The table holds calculated electron affinity, ionisation energy and minimum direct gap of 9 sheets that contain sulfur. Method: LAK. Program: VASP. The crystal structures were relaxed beforehand with PBE+D3(BJ), a different method.

```
crystal                    form  electron affinity (eV)  ionisation energy (eV)  minimum direct gap (eV)
TiSn4S10               2 layers                   5.749                     7.0                    1.453
HfS2                   4 layers                   5.111                     6.7                    2.452
SnS2               single layer                   4.984                     7.2                    2.506
PtS2                   2 layers                   4.718                     5.9                    1.548
HfS3                   2 layers                   4.685                     6.4                    1.760
InS                    2 layers                   4.354                     6.5                    2.120
MoS2      turned 180°, S over S                   4.214                     5.9                    1.952
WMoS4              single layer                   4.071                     6.0                    1.971
WS2       turned 180°, S over S                   3.839                     5.7                    2.147
```

Sorting by minimum direct gap gives no clear order in the ionisation energy. The minimum direct gap is largest for SnS2 (2.506 eV) and smallest for TiSn4S10 (1.453 eV).